Calculations with BLYP in SIESTA gave the Poisson's ratio and elastic constant C44 shown here. The table contains 6 crystals of four elements.

```json
[
  {"crystal": "CsRbGeF6 (F-43m)", "Poisson's ratio": 0.356, "C44 (GPa)": 3.67},
  {"crystal": "CsRbSiF6 (F-43m)", "Poisson's ratio": 0.346, "C44 (GPa)": 5.64},
  {"crystal": "Na2Li4HgPb (P4/mmm)", "Poisson's ratio": 0.312, "C44 (GPa)": 15.52},
  {"crystal": "ScGa2BiO6 (R3)", "Poisson's ratio": 0.306, "C44 (GPa)": 38.48},
  {"crystal": "LaGa2BiO6 (R3)", "Poisson's ratio": 0.276, "C44 (GPa)": 46.57},
  {"crystal": "AlB2PN2 (P3m1)", "Poisson's ratio": 0.261, "C44 (GPa)": 102.10}
]
```

The order by Poisson's ratio is the exact reverse of the order by elastic constant C44. Among these crystals, the elastic constant C44 is highest for AlB2PN2 (102.10 GPa). It is lowest for CsRbGeF6 (3.67 GPa).